**Computed shear modulus, volume per atom and maximum zone-centre phonon frequency without LO shift of crystals that contain cadmium**

This page collects the shear modulus, volume per atom and maximum zone-centre phonon frequency without LO shift of 12 crystals that contain cadmium, as calculated with PET-OMat-S+D3(BJ) in UPET.

```
crystal	structure	shear modulus (GPa)	volume per atom (Å³)	max. phonon at Γ, no LO shift (cm⁻¹)
Cd2PI	R3m	8	31.20	305
CdHgCl4	C2/m	8	25.70	220
Cd2HgCl6	C2/m	8	25.54	222
ZnCdCl4	C2/m	10	23.25	240
Cd6Te5Se	P31m	12	33.64	178
ZnCd6Te6S	Cm	14	32.15	261
Cd5HgSeS5	Cm	15	25.91	290
Zn3Cd3Te5S	P3m1	17	29.76	277
RbCdP	P4/nmm	17	26.76	251
Cd4SnS6	Cc	18	24.39	395
MgCdSn2P4	I-4	29	24.88	371
Zn3CdO4	Pmm2	33	13.11	520
```

Crystals with a higher maximum zone-centre phonon frequency without LO shift mostly show a higher shear modulus as well, with some exceptions. This does not hold for Cd2PI and RbCdP. The maximum zone-centre phonon frequency without LO shift of Cd2PI is higher (305 cm⁻¹ against 251 cm⁻¹), but its shear modulus of 8 GPa is lower than the 17 GPa of RbCdP. Averaged over the 3 entries that contain chlorine, the shear modulus comes to 9 GPa, against 18 GPa for the remaining crystals.